### Ionisation energy, electron affinity and minimum direct gap calculated for films with (11-20) faces

Calculations with LDA in VASP give the ionisation energy, electron affinity and minimum direct gap of the 9 films with (11-20) faces listed in the table below. The crystal structures had been relaxed beforehand with another method, r2SCAN.

| crystal | crystal structure | film | ionisation energy (eV) | electron affinity (eV) | minimum direct gap (eV) |
|---|---|---|---|---|---|
| Zn2CdSe3(11-20) | P3m1 | 8.2 Å | 5.92 | 4.40 | 1.5 |
| MgBe2As2(11-20) | P-3m1 | 7.5 Å | 5.04 | 4.03 | 1.0 |
| MgZnTe2(11-20) | R3m | 8.8 Å | 5.70 | 3.74 | 2.0 |
| Pb2TeS(11-20) | R-3m | 4.4 Å | 5.00 | 3.62 | 1.6 |
| Mg4Se3S(11-20) | P-6m2 | 8.9 Å | 5.66 | 3.54 | 2.1 |
| SiGe3(11-20) | R3m | 6.0 Å, H-capped | 4.75 | 3.45 | 1.4 |
| SrZn2N2(11-20) | P-3m1 | 7.1 Å | 3.73 | 3.40 | 0.3 |
| Na2PdC2(11-20) | P-3m1 | 8.9 Å | 4.03 | 3.39 | 0.6 |
| BaMgC2O6(11-20) | R-3m | 10.1 Å | 6.82 | 3.09 | 3.8 |

The ionisation energy tends to follow the minimum direct gap. Crystals whose minimum direct gap is larger mostly show a higher ionisation energy, though not in every case. Mg4Se3S(11-20) is an exception: its minimum direct gap is larger than that of Zn2CdSe3(11-20) (2.1 eV against 1.5 eV), yet its ionisation energy is lower, 5.66 eV against 5.92 eV. The largest minimum direct gap in the table belongs to BaMgC2O6(11-20) (3.8 eV), the smallest to SrZn2N2(11-20) (0.3 eV).